For 9 films with (100) faces that contain oxygen, the electron affinity and band gap were calculated with Quantum ESPRESSO 7.5 at the PBEsol level. The results are given in the table.

| crystal | crystal structure | film | electron affinity (eV) | band gap (eV) |
|---|---|---|---|---|
| SrO2(100) | – | 10 Å, O at the surface | 1.6 | 2.490 |
| HfO2(100) | Pca2_1 | 10.5 Å | 3.0 | 4.190 |
| Sr2ScVO6(100) | I4/m | 5.5 Å | 3.6 | 2.072 |
| ScInO3(100) | C2/m | 11.5 Å | 4.1 | 2.063 |
| ZrHfO4(100) | Cmmm | 10.2 Å | 4.4 | 2.552 |
| NbAlO4(100) | C2/m | 17.4 Å | 4.5 | 3.202 |
| AlPO4(100) | I-4 | 7.6 Å | 4.7 | 3.742 |
| SiGeO4(100) | Cmmm | 12.1 Å | 5.2 | 2.857 |
| TiO2(100) | P4_2/mnm | 13.8 Å | 5.4 | 2.182 |

The electron affinity ranges from 1.6 eV for SrO2(100) to 5.4 eV for TiO2(100). No systematic dependence of the band gap on the electron affinity can be discerned from these data.